### Comparison of crystals of space group Imma by band gaps

We calculate band gaps for 10 crystals of space group Imma with rSCAN, using VASP, and list them below. Structure relaxation precedes these calculations and uses PBE. The formula alone fixes the mean atomic mass, so no calculation enters that column.

<table>
<tr><th>crystal</th><th>band gap (eV)</th><th>mean atomic mass (u)</th></tr>
<tr><td>Si5Sn2</td><td>0.000</td><td>53.98</td></tr>
<tr><td>Li2PtP2O7</td><td>1.351</td><td>31.91</td></tr>
<tr><td>ZrVW</td><td>0.000</td><td>108.67</td></tr>
<tr><td>ScPdRu</td><td>0.000</td><td>84.15</td></tr>
<tr><td>Si5C2</td><td>0.879</td><td>23.49</td></tr>
<tr><td>VCrO4</td><td>1.209</td><td>27.82</td></tr>
<tr><td>ScPdIr</td><td>0.000</td><td>114.53</td></tr>
<tr><td>Li2PdP2O7</td><td>1.183</td><td>24.52</td></tr>
<tr><td>TaNbV</td><td>0.000</td><td>108.27</td></tr>
<tr><td>Si5Ge2</td><td>0.509</td><td>40.81</td></tr>
</table>

Averaged over the 3 crystals that contain oxygen, the band gap is 1.248 eV. The others average 0.198 eV. A larger band gap mostly comes with a lower mean atomic mass. Exceptions exist, among them Li2PtP2O7 and Si5C2. The band gap of Li2PtP2O7 is larger (1.351 eV versus 0.879 eV), while its mean atomic mass is higher (31.91 u versus 23.49 u).